Calculated mean nearest-neighbour distance, bulk modulus and Young's modulus for crystals of space group C2/m

For 12 crystals of space group C2/m, the mean nearest-neighbour distance, bulk modulus and Young's modulus were calculated with PET-MAD-S 1.6+D3(BJ), using UPET 0.3.1. The results are given in the following table.

| crystal | mean nearest-neighbour distance (Å) | bulk modulus (GPa) | Young's modulus (GPa) |
|---|---|---|---|
| Rb5KF6 | 2.73 | 34 | 39.67 |
| ZrHfPt2Se8 | 2.58 | 37 | 52.93 |
| CaMg3Cl8 | 2.53 | 24 | 35.37 |
| Bi4Sb2Te9 | 3.05 | 28 | 39.32 |
| Zr4HfSn3S16 | 2.56 | 35 | 53.06 |
| Sb4Te3S3 | 2.77 | 29 | 43.95 |
| YSc5N6 | 2.23 | 190 | 375.74 |
| ZrSn3Se2S6 | 2.59 | 36 | 48.90 |
| Sc5AlN6 | 2.17 | 212 | 403.66 |
| PtSnSe2S2 | 2.48 | 42 | 62.17 |
| LiBiCl4 | 2.63 | 17 | 25.55 |
| Bi6Te3Se4S2 | 2.87 | 34 | 45.80 |

In general, the Young's modulus is higher where the bulk modulus is higher. Against the tendency, Rb5KF6 shows a higher bulk modulus than Sb4Te3S3 (34 GPa against 29 GPa) together with a lower Young's modulus (39.67 GPa against 43.95 GPa).